For 10 point defects in crystals that contain sulfur, the gap between filled and empty levels and maximum atomic spin moment given below were calculated with mBJ using VASP 6.6.1. Each crystal structure had been relaxed with r2SCAN beforehand.

\begin{tabular}{lrrrr}
\hline
crystal & crystal structure & defect & gap between filled and empty levels (eV) & max. spin moment of an atom (μB) \\
\hline
ZnS & wurtzite & P-doped, cell of 36 atoms & 0.00 & 0.28 \\
CdS & rock salt & Au-doped, cell of 32 atoms & 0.40 & 0.31 \\
BeS & zinc blende & 3.7\% As & 0.00 & 0.32 \\
Mg2SeS & P-4m2 & As-doped, cell of 32 atoms & 0.00 & 0.37 \\
Y4MgZnS8 & F-43m & 12.5\% P & 0.00 & 0.40 \\
Zn3Al2S6 & R3 & As-doped, cell of 33 atoms & 1.67 & 0.41 \\
Ge2Se3S & C2 & 16.7\% As & 1.04 & 0.41 \\
Pb2SO5 & C2/m & 12.5\% In & 2.95 & 0.57 \\
AgGaS2 & I-42d & 12.5\% Pt & 0.77 & 0.58 \\
NaCrS2 & R-3m & S vacancy, cell of 27 atoms & 0.72 & 2.85 \\
\hline
\end{tabular}

A larger gap between filled and empty levels tends to go with a larger maximum atomic spin moment in this table. As-doped Zn3Al2S6 and the S vacancy in NaCrS2 go against this tendency: As-doped Zn3Al2S6 has the larger gap between filled and empty levels (1.67 eV against 0.72 eV), yet its maximum atomic spin moment, 0.41 μB, is smaller than that of the S vacancy in NaCrS2, 2.85 μB. The S vacancy in NaCrS2 has the largest maximum atomic spin moment in the table, 2.85 μB, and P-doped ZnS the smallest, 0.28 μB.